# A table of effective electron mass and lattice parameter a for crystals of space group R3 that contain oxygen

What we had here were 7 crystals of space group R3 that contain oxygen, and for each of them we calculated the effective electron mass and lattice parameter a with r2SCAN, using the unnamed code.

| crystal | electron mass (mₑ) | a (Å) |
|---|---|---|
| AlGaIn2O6 | 0.26 | 5.22 |
| Zn4SiGe3O12 | 0.28 | 4.97 |
| LuAlIn2O6 | 0.31 | 5.37 |
| Mg2HfSnO6 | 0.43 | 5.25 |
| NaHf2BiO6 | 0.58 | 5.70 |
| KLiTa2O6 | 0.77 | 5.55 |
| La2ScAlO6 | 1.06 | 5.79 |

There was a rough trend: a larger lattice parameter a tended to come with a larger effective electron mass. An exception we marked was AlGaIn2O6. Its lattice parameter a of 5.22 Å was larger than the 4.97 Å of Zn4SiGe3O12, but its effective electron mass of 0.26 mₑ came out smaller than the 0.28 mₑ of Zn4SiGe3O12. La2ScAlO6 stood out with the largest effective electron mass of the set, 1.06 mₑ, and AlGaIn2O6 with the smallest effective electron mass, 0.26 mₑ.